## Results for crystals that contain calcium: mean nearest-neighbour distance, maximum zone-centre phonon frequency without LO shift and band gap

Using VASP at the r2SCAN level, we calculated the mean nearest-neighbour distance, maximum zone-centre phonon frequency without LO shift and band gap of 7 crystals that contain calcium. The values are listed below.

```
crystal   structure  mean nearest-neighbour distance (Å)  max. phonon at Γ, no LO shift (cm⁻¹)  band gap (eV)
CaSn3    Cu3Au type                                 3.35                                   182           0.00
CaLiSb       P4/nmm                                 2.97                                   375           1.17
CaBr2        rutile                                 2.90                                   209           5.01
Ca2MgS3       P-3m1                                 2.74                                   348           2.97
CaSi2        P4_332                                 2.61                                   457           0.00
Ca6GeO8       Fm-3m                                 2.18                                   532           3.18
CaC2         I4/mmm                                 1.69                                  1909           1.67
```

At the top of the range for mean nearest-neighbour distance is CaSn3, with 3.35 Å. At the bottom is CaC2, with 1.69 Å. Crystals with a larger mean nearest-neighbour distance tend to have a lower maximum zone-centre phonon frequency without LO shift, although the trend is not perfect. Compare CaLiSb with CaBr2: CaLiSb has the larger mean nearest-neighbour distance (2.97 Å against 2.90 Å) but the higher maximum zone-centre phonon frequency without LO shift (375 cm⁻¹ against 209 cm⁻¹).